## Calculated density of states near the Fermi level and work function of films with (001) faces

We calculated the density of states near the Fermi level and work function of 8 films with (001) faces with r2SCAN+SOC. The runs were done in the unnamed plane-wave code. The table shows the results. The structures come from an earlier relaxation with PBEsol.

| crystal | crystal structure | film | DOS within 0.2 eV of the Fermi level (states/eV per atom) | work function (eV) |
|---|---|---|---|---|
| Ti6Al5Ga(001) | C2/m | 5.9 Å | 1.14 | 4.2 |
| TiNi2Si3(001) | – | 8 Å, Ti at the surface | 0.74 | 3.8 |
| W2C(001) | Pbcn | 7.8 Å | 0.54 | 4.0 |
| ZrHf2MoPb2(001) | Immm | 22.7 Å | 0.45 | 4.1 |
| RhGe(001) | Pnma | 16.1 Å | 0.39 | 4.7 |
| PtIrSi2(001) | P2_1/m | 6.0 Å | 0.35 | 4.6 |
| WSi2(001) | I4/mmm | 15.6 Å | 0.27 | 4.6 |
| HfN(001) | rock salt | 13.5 Å | 0.26 | 2.1 |

The work function and the density of states near the Fermi level show no clear relation in this table. The largest value of the density of states near the Fermi level is 1.14 states/eV per atom, for Ti6Al5Ga(001). The smallest is 0.26 states/eV per atom, for HfN(001).